Using VASP 6.6.1 and PBE, we calculated the mean nearest-neighbour distance and band gap of 12 films with (11-20) faces, and the table that follows lists them for each crystal.

```
crystal            crystal structure    film  mean nearest-neighbour distance (Å)  band gap (eV)
SnPb4Se5(11-20)                 R-3m   4.4 Å                                2.832           1.38
GeSn2Te2Se(11-20)               P3m1   8.7 Å                                2.805           0.72
KScTeS(11-20)                    R3m   4.1 Å                                2.733           2.14
Cs2O(11-20)                     R-3m   6.4 Å                                2.663           0.63
Ga2In2AsP3(11-20)                R3m  10.2 Å                                2.442           0.99
ZnCdHgS3(11-20)                 P3m1   6.1 Å                                2.407           1.56
Zn4CdTe2S3(11-20)                R3m   4.1 Å                                2.359           2.50
CoNiSi4(11-20)                  R-3m   5.7 Å                                2.313           0.00
ZnS(11-20)                    P6_3mc   9.6 Å                                2.308           2.48
AlInBAs3(11-20)                 P3m1   3.9 Å                                2.261           1.46
MgIn2N2(11-20)                  R-3m   5.0 Å                                2.121           0.00
TaC(11-20)                    P6_3mc   6.9 Å                                2.037           0.00
```

For this set of crystals, the mean nearest-neighbour distance neither rises nor falls in any recognisable way with the band gap. As for the mean nearest-neighbour distance, the two ends of the range are marked by SnPb4Se5(11-20) with 2.832 Å and by TaC(11-20) with 2.037 Å.